For 13 crystals that contain scandium, the density and volume per atom were computed with MACE-MPA-0 in MACE, and the results appear in the table. The column of mean atomic masses derived from the formulas, not from the calculations.

```
crystal,structure,density (g/cm³),volume per atom (Å³),mean atomic mass (u)
Sc2GaN3,Immm,5.141,10.85,34
Y2ScInN4,P2/m,6.079,13.44,49
YSc3Ga3N7,I4mm,5.491,11.47,38
ScBiSO2,I4mm,6.643,15.90,64
ScGa2In3Cu6O12,P-31m,5.784,13.18,46
ScGa2BN4,Pm,4.811,10.84,31
ScAlAsN,P3m1,3.657,18.26,40
ScCoBC,P4mm,4.939,10.65,32
BaSc2ZrO6,P2_1/c,4.355,15.80,41
ScBN2,Cm,3.576,9.73,21
ScAgO2,R3m,5.606,13.69,46
ScAlInN3,Cm,4.665,13.57,38
Sc2Al3InN6,P1,4.064,12.59,31
```

The density and the mean atomic mass tended to go up together in this table. Not every pair followed this tendency. Sc2GaN3 had the higher density (5.141 g/cm³ against 4.355 g/cm³ for BaSc2ZrO6), yet its mean atomic mass was lower: 34 u against 41 u. At first sight BaSc2ZrO6 might have been expected to be the denser material, since its atoms were heavier. Each of them, however, occupied 15.80 Å³ against 10.85 Å³ in Sc2GaN3. With density equal to mean atomic mass over volume per atom, that tipped the balance toward Sc2GaN3. The highest density belonged to ScBiSO2 (6.643 g/cm³), the lowest to ScBN2 (3.576 g/cm³). Among the 3 crystals that contain aluminium, the density averaged 4.129 g/cm³, against 5.242 g/cm³ among the rest.